### The volume per atom, density and formation energy of crystals of space group Pm that contain tin

Using GPAW and PBEsol, we obtained the volume per atom, density and formation energy of 16 crystals of space group Pm that contain tin, listed in the table that follows. We include the mean atomic mass for reference. It is obtained from the formula, not computed.

```
crystal,volume per atom (Å³),mean atomic mass (u),density (g/cm³),formation energy (eV/atom)
Cs2GeSnCl6,33.8,67,3.288,-1.45
Sn6Te2Se3S,27.2,103,6.279,-0.38
SiGe4Sn2Pb,27.2,95,5.820,0.15
Sn4TeSeS2,26.3,93,5.886,-0.40
Ge5Sn2C,22.7,77,5.600,0.53
Si6GeSn,22.0,45,3.397,0.08
Si10GeSn,21.3,39,3.066,0.04
SiGe8Sn6C5,19.9,69,5.764,0.63
Si5Ge4SnC2,17.6,48,4.498,0.24
Si5Ge3SnC3,15.2,43,4.673,0.29
Mg2Ge3Sn3O8,14.1,47,5.513,-1.54
Ni3Cu2AuSn2,13.9,92,11.025,-0.11
SiGe3Sn2N8,13.3,43,5.326,-0.10
ZrGeSn2O8,11.6,44,6.313,-2.15
Si8GeSnC10,11.1,27,4.021,-0.03
HfSiGeSnO8,10.5,44,6.943,-2.34
```

On the whole, the mean atomic mass rises with the volume per atom. One exception is given by Si6GeSn and Ni3Cu2AuSn2: the volume per atom is larger for Si6GeSn (22.0 Å³) than for Ni3Cu2AuSn2 (13.9 Å³), while the mean atomic mass is lower for Si6GeSn (45 u) than for Ni3Cu2AuSn2 (92 u).